Calculated values of band gap and minimum optical phonon frequency for crystals that contain gallium

Here we gather the calculated band gap and minimum optical phonon frequency of 8 crystals that contain gallium. Every value was obtained with r2SCAN using the unnamed plane-wave code.

```
crystal           band gap (eV)  min. optical phonon at Γ (cm⁻¹)
Al2Ga3P5 (R3m)            1.876                             60.1
AlGa2AsP2 (Imm2)          1.818                            103.8
Ga2SiS (I-42d)            1.704                             85.2
AlGaInN3 (P3m1)           1.221                             90.9
YGa2N3 (Cmcm)             1.200                           −293.3
Sc2GaN3 (P-3m1)           1.179                            118.1
Ti2Ga (P6_3/mmc)          0.000                            112.4
Ga3BSb3N (Cm)             0.000                            −55.6
```

Comparing the band gap with the minimum optical phonon frequency across the table, we find no consistent pattern connecting them. Of all the crystals in the table, Sc2GaN3 has the highest minimum optical phonon frequency, at 118.1 cm⁻¹, whereas YGa2N3 has the lowest minimum optical phonon frequency, at −293.3 cm⁻¹. In reading the phonon frequencies below, keep in mind that a negative value is the usual way of writing an imaginary one, which means that the structure cannot be stable in this form.